# Formation energy and maximum zone-centre phonon frequency without LO shift computed for crystals of space group P-4m2

The formation energy and maximum zone-centre phonon frequency without LO shift given here for 15 crystals of space group P-4m2 are results of PBEsol calculations carried out with the unnamed plane-wave code.

| crystal | formation energy (eV/atom) | max. phonon at Γ, no LO shift (cm⁻¹) |
|---|---|---|
| AlSbAs2 | 0.078 | 316 |
| AlGa2Sb4As | 0.061 | 314 |
| Ni2PBr | -0.112 | 469 |
| Hg6SeS5 | -0.199 | 266 |
| AlGaIn2As4 | -0.263 | 351 |
| Al2SbP | -0.282 | 384 |
| Ga3CuP2Te2 | -0.284 | 340 |
| Zn4Te3Se | -0.452 | 209 |
| CdZnS2 | -0.721 | 305 |
| ScSbO4 | -2.201 | 667 |
| NbVO4 | -2.423 | 679 |
| Hf3GeO8 | -2.938 | 712 |
| LuTaO4 | -3.124 | 660 |
| YTaO4 | -3.136 | 664 |
| Hf3TiO8 | -3.362 | 695 |

A tendency is seen for the formation energy to be lower in crystals whose maximum zone-centre phonon frequency without LO shift is higher. Ni2PBr does not follow this tendency. Compared with CdZnS2, it has the higher maximum zone-centre phonon frequency without LO shift (469 cm⁻¹ against 305 cm⁻¹), but the higher formation energy (-0.112 eV/atom against -0.721 eV/atom).